Computed maximum atomic spin moment and density of states near the Fermi level for crystals of two elements

The table that follows reports the maximum atomic spin moment and density of states near the Fermi level of 10 crystals of two elements, each calculated with LDA in CP2K. The calculations start from structures that had already been relaxed with PBE.

| crystal | max. spin moment of an atom (μB) | DOS within 0.2 eV of the Fermi level (states/eV per atom) |
|---|---|---|
| MnB (Pnma) | 2.05 | 0.390 |
| MnO (rock salt) | 4.64 | 0.417 |
| Fe4Co (Fmmm) | 2.59 | 0.655 |
| MnGa (P2_13) | 3.02 | 0.851 |
| FeCo (Cmmm) | 2.70 | 0.862 |
| FePb (P2_13) | 2.82 | 1.021 |
| Mn3Sn (P6_3/mmc) | 2.04 | 1.092 |
| Ni2H (R-3m) | 0.23 | 1.166 |
| ZrNi5 (F-43m) | 0.28 | 1.195 |
| CoAg (WC type) | 1.83 | 1.251 |

- Crystals with a higher density of states near the Fermi level tend to have a smaller maximum atomic spin moment.
- The trend does not hold for MnGa and MnB. Although the density of states near the Fermi level of MnGa, 0.851 states/eV per atom, is higher than that of MnB, 0.390 states/eV per atom, its maximum atomic spin moment is larger, at 3.02 μB against 2.05 μB.
- Another case that runs against the trend involves FePb and Fe4Co. Although the density of states near the Fermi level of FePb is higher (1.021 states/eV per atom versus 0.655 states/eV per atom), its maximum atomic spin moment (2.82 μB) is larger than that of Fe4Co (2.59 μB).
- For the 4 crystals that contain manganese, the mean density of states near the Fermi level comes to 0.688 states/eV per atom, against 1.025 states/eV per atom for all others.